The table below lists the mean nearest-neighbour distance and surface energy of 12 films with (111) faces, calculated with PET-OMAD-S in UPET.

```
crystal,crystal structure,film,mean nearest-neighbour distance (Å),surface energy (J/m²)
Zr3Al(111),Cu3Au type,10.1 Å,2.97,1.66
Al3Ag(111),Cu3Au type,9.3 Å,2.83,0.75
LiCd(111),Fd-3m,11.2 Å,2.76,0.68
Mg3Sn(111),Cu3Au type,10.3 Å,3.12,0.56
Rb2WCl6(111),Fm-3m,22.7 Å,2.60,0.08
Mg2C(111),antifluorite,12.5 Å,2.35,0.93
Al2Pd(111),antifluorite,13.7 Å,2.51,1.15
LaIn3(111),Cu3Au type,10.8 Å,3.25,0.64
PdTe2(111),Pa-3,7.6 Å,2.65,0.52
Rb2PdCl6(111),Fm-3m,17.1 Å,2.57,0.07
YGa3(111),Cu3Au type,9.7 Å,2.89,0.96
Ag(111),fcc,21.1 Å,2.86,0.99
```

The highest surface energy here is that of Zr3Al(111), 1.66 J/m², and the lowest is found for Rb2PdCl6(111), 0.07 J/m². No clear trend links the mean nearest-neighbour distance to the surface energy in these results. The mean surface energy is 1.19 J/m² among the 3 crystals that contain aluminium and 0.60 J/m² among the remainder.